Calculations with PBEsol in VASP supplied the band gap, effective hole mass, volume per atom and formation energy shown below for 15 crystals of space group I-4 that contain phosphorus.

| crystal | band gap (eV) | hole mass (mₑ) | volume per atom (Å³) | formation energy (eV/atom) |
|---|---|---|---|---|
| Zn2GePbP4 | 0.36 | 0.1 | 21.5 | -0.079 |
| SbPS4 | 0.37 | 0.5 | 23.0 | -0.147 |
| Ga4InAs4P | 0.48 | 0.1 | 23.1 | -0.297 |
| AlCuSn2P4 | 0.66 | 0.2 | 21.8 | -0.202 |
| Be2SiSnP4 | 0.77 | 0.3 | 18.0 | -0.292 |
| Al4InSb4P | 1.14 | 0.2 | 28.1 | -0.171 |
| Al4GaAs4P | 1.33 | 0.2 | 22.4 | -0.435 |
| MgCdGe2P4 | 1.34 | 0.2 | 22.0 | -0.195 |
| Al5AsP4 | 1.41 | 0.3 | 20.9 | -0.545 |
| Ga5AsP4 | 1.41 | 0.2 | 20.6 | -0.385 |
| LaPS4 | 1.42 | 0.8 | 20.5 | -1.057 |
| Al4GaP5 | 1.46 | 0.3 | 20.4 | -0.539 |
| AlGa4P5 | 1.48 | 0.2 | 20.2 | -0.438 |
| Mg2SiSnP4 | 1.57 | 0.4 | 22.7 | -0.350 |
| ZnAgPS4 | 2.30 | 0.7 | 21.4 | -0.387 |

At one end of the range stands ZnAgPS4, with a band gap of 2.30 eV. At the other stands Zn2GePbP4, with 0.36 eV. Crystals with a larger band gap tend to have a lower formation energy, although the relation is not strict. Compared with Al5AsP4, Mg2SiSnP4 has the larger band gap (1.57 eV against 1.41 eV) and yet the higher formation energy (-0.350 eV/atom against -0.545 eV/atom). Another exception concerns ZnAgPS4 and LaPS4. Of the two, ZnAgPS4 has the larger band gap, 2.30 eV as opposed to 1.42 eV, whereas its formation energy is higher: -0.387 eV/atom for ZnAgPS4 and -1.057 eV/atom for LaPS4. Although the band gap of Al5AsP4 (1.41 eV) is close to that of LaPS4 (1.42 eV), the formation energy is -0.545 eV/atom for the one and -1.057 eV/atom for the other.

Band gaps calculated with PBEsol are usually smaller than measured ones.